**Table of distance to the site's neighbours and change in volume per atom for point defects in crystals that contain platinum**

rev-vdW-DF2 calculations in VASP supply the distance to the site's neighbours and change in volume per atom for the 8 point defects in crystals that contain platinum of this table.

```
crystal,crystal structure,defect,mean distance to neighbours (Å),change in volume (%)
Pt3SeS5,P3m1,8.33% Fe,2.3043,-1.90
PtSe2,CdI2 type,5.56% P,2.4211,-1.07
PdPtTeS,R3m,"Sb-doped, cell of 28 atoms",2.5723,1.87
Pt3TeSe5,P3m1,20% Cl,2.6181,1.07
HfPtSe4,P-3m1,25% Sb,2.6551,3.40
HfPt3Te4Se4,P3m1,"I-doped, cell of 36 atoms",2.7053,0.19
PtSn3Se8,P-3m1,4.17% As,2.7229,-2.30
Pt3Te2Se4,P3m1,"In-doped, cell of 36 atoms",2.7557,1.63
```

The largest change in volume per atom is found for HfPtSe4 with 25% Sb and the smallest for PtSn3Se8 with 4.17% As, with 3.40 % and -2.30 %. In this table, the distance to the site's neighbours and the change in volume per atom show no clear relation. A near match in distance to the site's neighbours (2.7053 Å for I-doped HfPt3Te4Se4, 2.7229 Å for PtSn3Se8 with 4.17% As) comes with a clear gap in change in volume per atom (0.19 % against -2.30 %).